## Point defects in crystals that contain indium compared by maximum atomic spin moment, maximum gap near the Fermi level and outward shift of the neighbours

For 7 point defects in crystals that contain indium, the maximum atomic spin moment, maximum gap near the Fermi level and outward shift of the neighbours given here were computed with PBEsol, using the unnamed code.

```
crystal     crystal structure                                                                 defect  max. spin moment of an atom (μB)  max. gap near the Fermi level (eV)  mean outward shift of neighbours (Å)
GaInN2                  P-4m2  Ga vacancy, −0.5% biaxial strain in the (001) plane, cell of 31 atoms                             0.417                                0.22                                   0.3
Al2GaInN4                  Cm                             Ga vacancy (site 2 of 2), cell of 31 atoms                             0.495                                0.80                                   0.2
Al2In2AsP3                 Cm  As vacancy, +0.5% biaxial strain in the (001) plane, cell of 31 atoms                             0.094                                0.99                                  −0.2
GaInO3                     Cm                             Ga vacancy (4-fold site), cell of 29 atoms                             0.564                                1.14                                   0.4
ScInN2                 Pmn2_1                                           Sc vacancy, cell of 31 atoms                             0.604                                0.91                                   0.3
ZnIn2O4                spinel                                    Zn-on-In antisite, cell of 28 atoms                             0.112                                1.01                                  −0.1
GaInCu2O4                Pmma                             Cu vacancy (site 2 of 2), cell of 31 atoms                             0.138                                0.73                                   0.1
```

Crystals with a larger outward shift of the neighbours tend to have a larger maximum atomic spin moment as well, though the trend is not strict. Among the crystals that break the pattern are the Ga vacancy in GaInN2 and the Ga vacancy in Al2GaInN4, where a larger outward shift of the neighbours for the Ga vacancy in GaInN2 (0.3 Å against 0.2 Å) goes with a smaller maximum atomic spin moment (0.417 μB against 0.495 μB).